The band gap, formation energy, electronic permittivity and Young's modulus of crystals that contain oxygen from calculation

Calculated values of band gap, formation energy, electronic permittivity and Young's modulus for 17 crystals that contain oxygen are collected in the table. All calculations used PBE+D3(BJ) and were run in VASP.

\begin{tabular}{lrrrrr}
\hline
crystal & structure & band gap (eV) & formation energy (eV/atom) & electronic relative permittivity & Young's modulus (GPa) \\
\hline
SiGe3C2O4 & C2 & 1.711 & -0.93 & 4.7 & 127 \\
BiIO & P4/nmm & 1.602 & -1.19 & 8.0 & 55 \\
Bi2IBrO2 & P4mm & 1.592 & -1.25 & 7.3 & 58 \\
ZnSn3O4 & Amm2 & 0.749 & -1.27 & 6.9 & 52 \\
ZnSn5O6 & Pmm2 & 0.252 & -1.30 & 7.6 & 52 \\
ZnSn5O6 & Pm & 0.579 & -1.30 & 7.4 & 55 \\
ZnO & rock salt & 0.806 & -1.34 & 5.4 & 181 \\
Si3GeC2O4 & C2 & 2.368 & -1.38 & 4.1 & 137 \\
In2BrClO2 & Pmm2 & 2.093 & -1.43 & 3.9 & 51 \\
LiHO & P4/nmm & 4.373 & -1.62 & 2.4 & 35 \\
Mg3CdO4 & P-43m & 2.099 & -2.27 & 3.6 & 99 \\
AlHO2 & Pmmn & 5.063 & -2.32 & 2.9 & 130 \\
Li2MgO2 & P-3m1 & 5.241 & -2.33 & 3.0 & 221 \\
AlHO2 & Pnnm & 6.140 & -2.35 & 3.2 & 388 \\
AlHO2 & Pmn2\_1 & 5.967 & -2.36 & 3.2 & 338 \\
AlHO2 & Pnma & 5.869 & -2.38 & 3.1 & 286 \\
YAlO3 & P3m1 & 2.841 & -3.09 & 4.0 & 105 \\
\hline
\end{tabular}

The lowest electronic permittivity, 2.4, belongs to LiHO, and the highest, 8.0, to BiIO. Crystals with a larger band gap tend to have a lower electronic permittivity. Compared with LiHO, AlHO2 (Pnnm) has a larger band gap (6.140 eV against 4.373 eV) but a higher electronic permittivity (3.2 against 2.4), contrary to the trend. Another counterexample concerns BiIO and ZnSn3O4. Although BiIO has the larger band gap of the two (1.602 eV versus 0.749 eV), its electronic permittivity is higher (8.0 versus 6.9). Crystals that contain tin, 3 in number, average 7.3 in electronic permittivity, while the remainder average 4.2.